# Calculated maximum zone-centre phonon frequency without LO shift, mean nearest-neighbour distance and minimum optical phonon frequency of crystals of four elements

For 7 crystals of four elements, the table gives the maximum zone-centre phonon frequency without LO shift, mean nearest-neighbour distance and minimum optical phonon frequency, all calculated in SIESTA at the WC level.

```
crystal,structure,"max. phonon at Γ, no LO shift (cm⁻¹)",mean nearest-neighbour distance (Å),min. optical phonon at Γ (cm⁻¹)
Zn2HgTe2Se,P3m1,198,2.62,19.0
GaIn3As3P,Pmm2,315,2.56,43.5
Cu2ZnSnSe4,I-42m,227,2.44,52.8
InCuNF,P3m1,571,2.03,-48.8
AlInCu2O4,P-3m1,749,1.90,40.3
AlCuNF,P3m1,783,1.86,-47.3
GaBPN,P3m1,906,1.78,153.1
```

On the whole, a higher maximum zone-centre phonon frequency without LO shift goes along with a smaller mean nearest-neighbour distance in this table. GaIn3As3P and Cu2ZnSnSe4 go against the trend. With 315 cm⁻¹ against 227 cm⁻¹, GaIn3As3P has the higher maximum zone-centre phonon frequency without LO shift, yet its mean nearest-neighbour distance of 2.56 Å is larger than the 2.44 Å of Cu2ZnSnSe4. At 2.62 Å, the mean nearest-neighbour distance of Zn2HgTe2Se is the largest mean nearest-neighbour distance here. The smallest mean nearest-neighbour distance is that of GaBPN, at 1.78 Å. Heads-up on the phonon frequencies: negative entries mark imaginary frequencies, which show that the structure is unstable in this form.